## Calculated values of gap between filled and empty levels and maximum atomic spin moment for hydrogen interstitials

The table below lists the gap between filled and empty levels and maximum atomic spin moment of 6 hydrogen interstitials. I calculated all values with PBEsol in VASP.

| crystal | crystal structure | defect | gap between filled and empty levels (eV) | max. spin moment of an atom (μB) |
|---|---|---|---|---|
| ZnSe | wurtzite | H interstitial, cell of 37 atoms | 0.382 | 0.22 |
| MgS | wurtzite | H interstitial, cell of 37 atoms | 1.202 | 0.27 |
| BaTiO3 | P4mm | H interstitial, cell of 41 atoms | 0.083 | 0.29 |
| WO3 | ReO3 type | H interstitial, cell of 33 atoms | 0.000 | 0.35 |
| ZrTiO4 | I4_1/a | H interstitial, cell of 25 atoms | 0.000 | 0.35 |
| Zr3TiO8 | I-42m | H interstitial, cell of 25 atoms | 0.081 | 0.48 |

The mean gap between filled and empty levels is 0.055 eV for the 3 crystals that contain titanium and 0.528 eV for all other crystals here. A larger maximum atomic spin moment usually goes with a smaller gap between filled and empty levels here. The tendency does not hold for the H interstitial in Zr3TiO8 and the H interstitial in WO3. The maximum atomic spin moment of the H interstitial in Zr3TiO8 is 0.48 μB and that of the H interstitial in WO3 is 0.35 μB, but the gap between filled and empty levels of the H interstitial in Zr3TiO8, 0.081 eV, is larger than the 0.000 eV of the H interstitial in WO3.